### Computed substitution energy and distance to the site's neighbours: aluminium-doped crystals

In this example we computed the substitution energy and distance to the site's neighbours of 15 aluminium-doped crystals. Every calculation used PBEsol and was run in VASP.

```
crystal	crystal structure	defect	substitution energy (eV)	mean distance to neighbours (Å)
Cd6SnSb	P4/mmm	Al-doped, cell of 32 atoms	0.43	3.0287
PtSn2	fluorite	Al-doped, cell of 24 atoms	-0.52	2.6867
InNi6As	P4/mmm	Al-doped, cell of 32 atoms	-1.39	2.5243
Pd6SiGe2	P-6	Al-doped, cell of 27 atoms	-0.52	2.5232
Cd3HgSe4	P3m1	Al-doped, cell of 32 atoms	0.00	2.4549
ZnCu2GeSe4	I-4	Al-doped, cell of 32 atoms	0.00	2.4281
Mg3Se2S	Imm2	Al-doped, cell of 30 atoms	2.02	2.3887
Ga4In3P7	Cm	Al-doped, cell of 28 atoms	-0.78	2.3751
MoSiC2	P-4m2	Al-doped, cell of 32 atoms	-1.72	2.0282
MgZnO2	R-3m	Al-doped, cell of 28 atoms	-1.37	1.9893
RuO2	P4_2/mnm	Al-doped, cell of 24 atoms	-4.31	1.9023
Mg2SiSnN4	C2	Al-doped, cell of 32 atoms	2.26	1.8888
Ge2SiN4	I-42d	Al-doped, cell of 28 atoms	-1.25	1.8658
Si3N4	P31c	Al-doped, cell of 28 atoms	1.63	1.8359
Si2N2O	Cmc2_1	Al-doped, cell of 30 atoms	1.87	1.8136
```

Of all the crystals, Al-doped Mg2SiSnN4 had the highest substitution energy (2.26 eV), while Al-doped RuO2 had the lowest (-4.31 eV). In this set of crystals, the substitution energy told us little about the distance to the site's neighbours. We saw no clear pattern between them. It was also useful to average by group. For the 4 crystals that contain nitrogen, the mean substitution energy came to 1.13 eV, compared with -0.74 eV for the remaining crystals. We compared Al-doped InNi6As and Al-doped MgZnO2, which had nearly the same substitution energy: -1.39 eV and -1.37 eV. Their distance to the site's neighbours came out clearly different, at 2.5243 Å and 1.9893 Å.

The defects we considered were neutral. Their energies referred to atoms exchanged with the pure elements.